Density of states near the Fermi level, lattice parameter c and longitudinal speed of sound for a set of crystals of the WC type

This table holds 6 crystals of the WC type. The density of states near the Fermi level, lattice parameter c and longitudinal speed of sound shown for each were calculated with PBE in the unnamed plane-wave code.

```
crystal,DOS within 0.2 eV of the Fermi level (states/eV per atom),c (Å),longitudinal speed of sound (km/s)
CrN,0.71,2.594,9.9
NbN,0.11,2.882,8.6
MoN,0.56,2.850,8.0
WN,0.52,2.902,6.1
AlSn,0.41,3.208,3.9
HfMn,0.96,4.494,3.5
```

No crystal in the table has a longitudinal speed of sound above that of CrN (9.9 km/s) or below that of HfMn (3.5 km/s). On the whole, longitudinal speed of sound falls as lattice parameter c rises in this table, though not in every case. There are exceptions, such as NbN and MoN: NbN has the larger lattice parameter c (2.882 Å against 2.850 Å), yet its longitudinal speed of sound is higher (8.6 km/s against 8.0 km/s).